### Calculated density and volume per atom of crystals of three elements

We calculated the density and volume per atom of 17 crystals of three elements using PET-OMat-S+D3(BJ) as implemented in UPET 0.3.1, and the results are collected in the following table.

```
crystal	structure	density (g/cm³)	volume per atom (Å³)
Cd4Te3S	Pmm2	5.6	32.0
Hf3Ge3N8	P-6	7.0	14.7
GaIn3As4	Pmm2	5.5	27.1
Mo3SeS5	Cm	5.5	17.8
BaSrTe2	P4/mmm	5.0	39.8
InBiSe3	C2/m	7.0	26.6
Sr4Se3S	Pm-3m	4.4	29.3
CaBe2As2	P-3m1	4.0	17.1
Ba3Zn2As4	C2/m	5.6	27.6
Ta3VSe10	Amm2	5.2	31.3
RbKCl2	R-3m	2.4	33.2
Ga2TeS2	I4_1md	4.4	25.0
LiTaO3	Cmcm	5.6	13.9
Mg4Te3Se	P3m1	3.7	31.1
Na5LiSb2	P4/mmm	3.2	24.0
Bi3SbTe6	Pm	7.5	33.4
Cs3HI2	P4/mmm	3.3	54.7
```

Among the crystals in the table, Bi3SbTe6 has the highest density (7.5 g/cm³), whereas RbKCl2 has the lowest (2.4 g/cm³). In this set of crystals, knowing the volume per atom gives little indication of the density. We obtain the density by dividing the mean atomic mass by the volume per atom. In units of u and Å³, the result is multiplied by 1.6605 to express it in g/cm³. The volume per atom of RbKCl2 (33.2 Å³) is close to that of Bi3SbTe6 (33.4 Å³), yet the two differ markedly in density, with 2.4 g/cm³ against 7.5 g/cm³.